### Computed mean nearest-neighbour distance and surface energy of selected films that contain germanium

This table gives calculated values of the mean nearest-neighbour distance and surface energy for 9 films that contain germanium. All calculations were carried out with PET-MAD-S 1.6 in UPET.

| crystal | crystal structure | film | mean nearest-neighbour distance (Å) | surface energy (J/m²) |
|---|---|---|---|---|
| Ti2Si3Ge(100) | C2 | 6.4 Å | 2.536 | 1.83 |
| PtGe(001) | Pnma | 9.1 Å | 2.510 | 1.14 |
| K2GeF6(10-10) | P-3m1 | 4.9 Å | 2.009 | 0.30 |
| GePb2C(11-20) | R3m | 4.1 Å | 2.316 | 0.51 |
| AuGe2(311) | fluorite | 3.7 Å | 2.410 | 0.73 |
| HfPtGe2(100) | Pmn2_1 | 7.6 Å | 2.567 | 1.43 |
| GeTe(11-20) | R3m | 8.4 Å | 2.787 | 0.27 |
| SrAlGe(11-20) | P-6m2 | 4.3 Å | 2.738 | 0.88 |
| Zr2SiGe(100) | Pmn2_1 | 5.7 Å | 2.585 | 1.77 |

At the top of the range for mean nearest-neighbour distance is GeTe(11-20), with 2.787 Å. At the bottom is K2GeF6(10-10), with 2.009 Å. Knowing the surface energy of a crystal in this table tells us little about its mean nearest-neighbour distance.